Maximum zone-centre phonon frequencies without LO shift for crystals of two elements

Calculated values of maximum zone-centre phonon frequencies without LO shift for 16 crystals of two elements follow. Method: CHGNet 0.3.0. Program: the chgnet package. The mean atomic mass is not a calculated result. It follows from the formula.

```
crystal	structure	max. phonon at Γ, no LO shift (cm⁻¹)	mean atomic mass (u)
ZrO2	P4_2/nmc	582	41
Cu2O	Pn-3m	518	48
InN	Pa-3	460	64
Si5Ge3	Amm2	341	45
Si3Ge5	P3m1	339	56
NbSi2	Fddd	283	50
TiN	rock salt	271	31
ZnAl	Pmma	261	46
ZrN	rock salt	248	53
NiCu3	Cu3Au type	207	62
Ni3Pt	Cu3Au type	202	93
NiW	P4/mmm	200	121
YPt2	cubic Laves	187	160
ScPt3	Cu3Au type	183	158
NiRu	P4/mmm	181	80
Fe3Pt	Cu3Au type	92	91
```

For ZrO2 the maximum zone-centre phonon frequency without LO shift is 582 cm⁻¹, the highest maximum zone-centre phonon frequency without LO shift listed. For Fe3Pt it is 92 cm⁻¹, the lowest maximum zone-centre phonon frequency without LO shift listed. A higher mean atomic mass mostly goes with a lower maximum zone-centre phonon frequency without LO shift in this table. InN runs against this: its mean atomic mass is higher than that of ZnAl (64 u against 46 u), yet its maximum zone-centre phonon frequency without LO shift is higher (460 cm⁻¹ against 261 cm⁻¹).